Using PET-OMat-S in UPET 0.3.1, we calculated the minimum optical phonon frequency, maximum zone-centre phonon frequency without LO shift and bulk modulus of 19 crystals of space group Amm2, and the results are listed below.

| crystal | min. optical phonon at Γ (cm⁻¹) | max. phonon at Γ, no LO shift (cm⁻¹) | bulk modulus (GPa) |
|---|---|---|---|
| Sr4In2PN | 32.7 | 340.08 | 28.5 |
| Zn2CdCuO4 | 34.5 | 545.21 | 100.2 |
| Y3Hf3CoHg2 | 37.8 | 210.44 | 66.5 |
| Al4CoNiPt2 | 46.8 | 362.26 | 164.6 |
| CaZn2CdO4 | 50.4 | 544.13 | 93.7 |
| Mn5Fe3Pt8 | 50.8 | 261.25 | 169.0 |
| MnCu7Sb4 | 57.4 | 227.16 | 93.3 |
| La2Ga4FeNi | 59.9 | 255.07 | 74.2 |
| InNi2Cu | 71.6 | 245.26 | 141.0 |
| Ni2CuAg | 73.9 | 248.61 | 146.1 |
| Gd2SiGe | 82.5 | 245.10 | 64.5 |
| TiNbAl3PtRu4 | 85.4 | 333.84 | 202.8 |
| Mn3Ni3Ge2 | 94.7 | 281.04 | 93.5 |
| NbCo4Ir2W | 98.4 | 263.55 | 262.4 |
| Al2B2AsP3 | 100.7 | 651.47 | 106.1 |
| Mn2Fe5Pt | 105.2 | 300.41 | 176.7 |
| Zr2NiPt | 115.4 | 186.10 | 150.3 |
| TiTaMo4 | 123.7 | 267.26 | 212.0 |
| MnFeNi5Pd | 131.2 | 275.94 | 171.8 |

The highest maximum zone-centre phonon frequency without LO shift in the table belongs to Al2B2AsP3 (651.47 cm⁻¹). The lowest maximum zone-centre phonon frequency without LO shift belongs to Zr2NiPt (186.10 cm⁻¹). There is no obvious link between maximum zone-centre phonon frequency without LO shift and bulk modulus among these crystals. A similar maximum zone-centre phonon frequency without LO shift does not guarantee a similar bulk modulus. For Sr4In2PN the values are 340.08 cm⁻¹ and 28.5 GPa, for TiNbAl3PtRu4 they are 333.84 cm⁻¹ and 202.8 GPa.